Crystals of three elements and their calculated Young's modulus, Debye temperature and density

This table reports calculated Young's modulus, Debye temperature and density for 10 crystals of three elements. The calculations used PET-MAD-S 1.6 in UPET 0.3.1. The mean atomic mass is not a result of the calculations but follows directly from the chemical formula.

| crystal | Young's modulus (GPa) | elastic Debye temperature (K) | density (g/cm³) | mean atomic mass (u) |
|---|---|---|---|---|
| MgAgF3 (cubic perovskite) | 112.4 | 418 | 5.27 | 38 |
| TaNbP2 (P-6) | 135.5 | 326 | 7.68 | 84 |
| Cs2LiBi (Cmcm) | 15.1 | 109 | 4.33 | 120 |
| Ga2AsN (P-4m2) | 142.3 | 405 | 5.74 | 57 |
| LaRuC (P4/nmm) | 123.8 | 319 | 7.24 | 84 |
| Ru3WO8 (Pmmm) | 251.6 | 522 | 7.98 | 51 |
| TaW2N3 (P-6m2) | 326.3 | 428 | 15.80 | 98 |
| CaClF (P4/nmm) | 66.4 | 375 | 3.05 | 32 |
| Tl3S3N (R3m) | 19.4 | 117 | 7.02 | 103 |
| TaMo3N4 (P2/m) | 413.4 | 599 | 10.67 | 66 |

- A higher Young's modulus generally goes with a higher Debye temperature in this set.
- Comparing TaNbP2 with MgAgF3 gives a counterexample. The Young's modulus of TaNbP2 (135.5 GPa) exceeds that of MgAgF3 (112.4 GPa), while the Debye temperature of TaNbP2 (326 K) is lower than that of MgAgF3 (418 K).
- A similar departure occurs for LaRuC and CaClF. Although LaRuC has the higher Young's modulus (123.8 GPa, compared with 66.4 GPa for CaClF), the Debye temperature of LaRuC is lower, at 319 K against 375 K.
- With 599 K, TaMo3N4 shows the highest Debye temperature of the crystals listed, whereas Cs2LiBi shows the lowest Debye temperature, 109 K.